### Computed ionisation energy and electron affinity of selected films with (0001) faces that contain nitrogen

This table gives the ionisation energy and electron affinity of 6 films with (0001) faces that contain nitrogen, as obtained from PBE+D3(BJ) calculations carried out in VASP 6.6.1. Before these calculations, the structures were relaxed with a different method, PBEsol.

```
crystal           crystal structure                    film  ionisation energy (eV)  electron affinity (eV)
Si15Sb2N18(0001)                  –  7 Å, Sb at the surface                   5.198                     3.7
Si15As2N18(0001)                  –  7 Å, As at the surface                   5.314                     4.2
Si15P2N18(0001)                   –   7 Å, P at the surface                   5.779                     4.3
Si3N4(0001)                  P6_3/m                   4.4 Å                   5.838                     4.6
Ge3N4(0001)                  P6_3/m                   4.6 Å                   6.060                     5.6
Sn3N4(0001)                  P6_3/m                   8.6 Å                   5.718                     5.6
```

In most cases, a higher ionisation energy goes together with a larger electron affinity. A comparison of Si3N4(0001) with Sn3N4(0001) runs against this tendency: Si3N4(0001) has a higher ionisation energy (5.838 eV against 5.718 eV), and yet its electron affinity, 4.6 eV, is smaller than the 5.6 eV of Sn3N4(0001).